The energy above the bulk, mean nearest-neighbour distance and minimum direct gap shown here were calculated for 16 sheets that contain tellurium with CP2K 2026.2 at the LDA level.

| crystal | form | energy above the bulk (J/m²) | mean nearest-neighbour distance (Å) | minimum direct gap (eV) |
|---|---|---|---|---|
| Al2TeSe | 3 layers | 0.1 | 2.53 | 1.640 |
| Ga3Te2Se | 2 layers | 0.2 | 2.49 | 1.286 |
| Mo2Te3Se | single layer | 0.2 | 2.65 | 1.214 |
| InTe | 2 layers | 0.2 | 2.78 | 1.059 |
| As2Te2S | single layer | 0.2 | 2.72 | 1.037 |
| BiSb3Te3S3 | single layer | 0.4 | 2.83 | 1.022 |
| InSbTe3 | single layer | 0.3 | 2.95 | 0.976 |
| Bi2Sb4Te3Se6 | single layer | 0.3 | 2.85 | 0.970 |
| In2TeSe | 2 layers | 0.2 | 2.72 | 0.837 |
| Sn2BiSb3Te8 | single layer | 0.3 | 3.02 | 0.793 |
| GeTe | single layer | 0.1 | 2.69 | 0.769 |
| Ge2Sb4Te7Se | single layer | 0.3 | 2.90 | 0.616 |
| Bi2Sb2Te5Se | 2 layers | 0.3 | 2.95 | 0.468 |
| Bi2Sb2Te5S | 2 layers | 0.3 | 2.97 | 0.455 |
| Bi2Te3 | 3 layers | 0.3 | 3.08 | 0.407 |
| BiSbTe2S | 2 layers | 0.4 | 2.92 | 0.404 |

The largest minimum direct gap belongs to Al2TeSe with 1.640 eV, the smallest minimum direct gap to BiSbTe2S with 0.404 eV. Mean nearest-neighbour distance and minimum direct gap mostly change in opposite directions, with larger mean nearest-neighbour distances going along with smaller minimum direct gaps. BiSb3Te3S3 and GeTe go against this. BiSb3Te3S3 has the larger mean nearest-neighbour distance (2.83 Å against 2.69 Å), yet its minimum direct gap, 1.022 eV, is larger than that of GeTe, 0.769 eV.